Computed values of the elastic constant C13 and Debye temperature are given for 13 crystals of three elements. We used PET-MAD-S 1.6+D3(BJ) within UPET.

| crystal | structure | C13 (GPa) | elastic Debye temperature (K) |
|---|---|---|---|
| AgInTe2 | I-42d | 38.81 | 137.0 |
| CsKF2 | P4/mmm | 8.67 | 168.7 |
| Ga3InSb4 | P3m1 | 23.27 | 234.0 |
| NaBiF4 | R-3m | 31.97 | 275.2 |
| KSbS2 | R-3m | 26.94 | 297.4 |
| NaLiSe | P4/nmm | 17.17 | 316.5 |
| NaAsF4 | R-3m | 47.35 | 334.8 |
| RbYF4 | R-3m | 32.02 | 337.8 |
| Al5As3P2 | I-4m2 | 55.45 | 433.1 |
| YIn2N3 | P-3m1 | 87.26 | 509.1 |
| HfSnO4 | P-42_1m | 158.14 | 517.4 |
| AlGa4N5 | R3m | 83.11 | 671.5 |
| Sc4AlN5 | I4/mmm | 101.49 | 959.5 |

Crystals with a higher elastic constant C13 tend to have a higher Debye temperature. The trend is not strict. AgInTe2 and NaLiSe form an exception. AgInTe2 leads in elastic constant C13, with 38.81 GPa against 17.17 GPa. Its Debye temperature is lower nonetheless, with 137.0 K against 316.5 K.